Films that contain oxygen: surface energy and mean nearest-neighbour distance

The table below lists the surface energy and mean nearest-neighbour distance of 7 films that contain oxygen, as calculated with SevenNet-0 in SevenNet.

| crystal | crystal structure | film | surface energy (J/m²) | mean nearest-neighbour distance (Å) |
|---|---|---|---|---|
| SiO2(0001) | P3_121 | 7.3 Å | 2.213 | 1.5929 |
| SiGeO4(010) | Cmmm | 9.3 Å | 1.022 | 1.8161 |
| AlInO3(10-10) | P6_3/mmc | 11.3 Å | 0.829 | 1.9300 |
| MgO(10-10) | wurtzite | 11.4 Å | 1.271 | 1.9434 |
| Ba2LaTaO6(010) | C2/m | 6.1 Å | 0.814 | 2.1575 |
| NaLuO2(001) | I4_1/amd | 5.0 Å | 0.863 | 2.1869 |
| LaSO(110) | Cmce | 8.2 Å | 0.729 | 2.2090 |

In general, a higher surface energy goes together with a smaller mean nearest-neighbour distance. MgO(10-10) and SiGeO4(010) form an exception: with surface energy values of 1.271 J/m² and 1.022 J/m², the mean nearest-neighbour distance of MgO(10-10) (1.9434 Å) is larger than that of SiGeO4(010) (1.8161 Å).